Computed minimum direct gaps across crystals that contain selenium

The following table gathers 9 crystals that contain selenium, together with their minimum direct gaps as calculated at the r2SCAN+rVV10 level in VASP. The crystal structures used here had been relaxed beforehand with rev-vdW-DF2. The mean atomic mass in the table is not a result of the calculations, since it follows directly from the chemical formula. Calculations of this kind do not show whether all of these crystals can actually be made, and some of them exist only on paper.

| crystal | structure | minimum direct gap (eV) | mean atomic mass (u) |
|---|---|---|---|
| W2Mo2Te5Se3 | P3m1 | 0.82 | 120 |
| WMo3Te6Se2 | Cm | 1.03 | 116 |
| HfSn2Se6 | P-3m1 | 1.12 | 99 |
| ZrPtSe3S | Pm | 0.78 | 93 |
| PtSnSe2S2 | P3m1 | 1.34 | 89 |
| BePbSeS | P3m1 | 0.87 | 82 |
| Mo4TeSe4S3 | P3m1 | 1.06 | 77 |
| Mo4Se3S5 | P3m1 | 0.70 | 65 |
| Mn2P2Se3S3 | R3 | 1.54 | 50 |

Of all the crystals here, Mn2P2Se3S3 has the largest minimum direct gap (1.54 eV), while Mo4Se3S5 has the smallest (0.70 eV). For this set of crystals, the minimum direct gap neither rises nor falls in any recognisable way with the mean atomic mass.